# Crystals that contain magnesium: formation energy and effective hole mass

We consider 16 crystals that contain magnesium. Their formation energy and effective hole mass were calculated with the unnamed code at the PBEsol level and are listed below.

| crystal | formation energy (eV/atom) | hole mass (mₑ) |
|---|---|---|
| Mg2GeSnAsP3 (P1) | −0.2803 | 0.255 |
| MgSiAs2 (I-42d) | −0.2900 | 0.218 |
| MgSn2Pb3Te6 (C2/m) | −0.4124 | 0.127 |
| MgZnHgTe3 (Cm) | −0.4322 | 0.162 |
| MgZnHgTe3 (C222_1) | −0.4397 | 0.213 |
| Mg3AsP (P-42m) | −0.4534 | 0.598 |
| Mg4Zn3CdTe8 (R3m) | −0.5896 | 0.247 |
| MgZnCd2TeSe3 (P1) | −0.6761 | 0.239 |
| MgGaInS4 (R3m) | −0.7892 | 1.093 |
| Mg2Cd2TeSe3 (R3m) | −0.7898 | 0.376 |
| Mg5Te4S (I-4m2) | −0.9205 | 0.458 |
| MgBe3SeS3 (R3m) | −0.9988 | 0.538 |
| Ca2LiMg2B3N6 (Fmmm) | −1.0208 | 0.786 |
| Mg3ZnSe4 (P-43m) | −1.0652 | 0.415 |
| Ba2MgS3 (P-3m1) | −1.8307 | 0.508 |
| Sr2CaMgF8 (I4/mmm) | −3.7574 | 2.207 |

As the formation energy increases, the effective hole mass mostly decreases. MgGaInS4 and Mg3ZnSe4 form an exception: with formation energy values of −0.7892 eV/atom and −1.0652 eV/atom, the effective hole mass of MgGaInS4 (1.093 mₑ) is larger than that of Mg3ZnSe4 (0.415 mₑ).